This table holds maximum atomic spin moment and maximum shift of a host atom of 15 point defects in crystals that contain hafnium. Each value is a PBE result from VASP.

```
crystal        crystal structure                                               defect  max. spin moment of an atom (μB)  max. shift of a host atom (Å)
HfGeSn2O8                     Pm           Sn vacancy (site 1 of 2), cell of 23 atoms                               0.6                          0.290
HfTiO4                   P-42_1m                         Hf vacancy, cell of 23 atoms                               0.7                          0.476
HfVO4                     Pmn2_1                   Hf-on-V antisite, cell of 24 atoms                               1.0                          0.196
Zr2HfTiO8                  I-42m                     H interstitial, cell of 25 atoms                               0.5                          0.348
MgHfTa2O8                     P2                    Li interstitial, cell of 25 atoms                               0.2                          0.161
ZrHf3O8                    I-42m           Hf vacancy (site 2 of 2), cell of 23 atoms                               0.6                          0.190
HfTiS4                        Pc            S vacancy (site 1 of 4), cell of 23 atoms                               0.5                          0.637
HfCo2                cubic Laves                         Co vacancy, cell of 23 atoms                               0.8                          0.034
HfSn3O8                     Pmmm           Sn vacancy (site 1 of 3), cell of 23 atoms                               0.5                          0.132
HfSiGe2Sn4O16               Fmmm           Sn vacancy (site 2 of 2), cell of 23 atoms                               0.4                          0.078
HfTi2GeO8                   P2/m  O vacancy (next to 1 Hf and 2 Ti), cell of 23 atoms                               0.4                          0.349
Hf2TiVO8                    P2/m   O vacancy (next to 1 Hf and 2 V), cell of 23 atoms                               1.6                          0.316
ZrHfO4                     P-4m2                         Zr vacancy, cell of 23 atoms                               0.6                          0.195
BaHfFe2Si2                  P4mm                         Hf vacancy, cell of 23 atoms                               0.0                          0.089
HfO2                        Pbca                         Hf vacancy, cell of 23 atoms                               0.6                          0.517
```

Of all entries, the O vacancy in Hf2TiVO8 shows the largest maximum atomic spin moment (1.6 μB) and the Hf vacancy in BaHfFe2Si2 the smallest (0.0 μB). Across these crystals, maximum atomic spin moment does not follow maximum shift of a host atom in any clear way.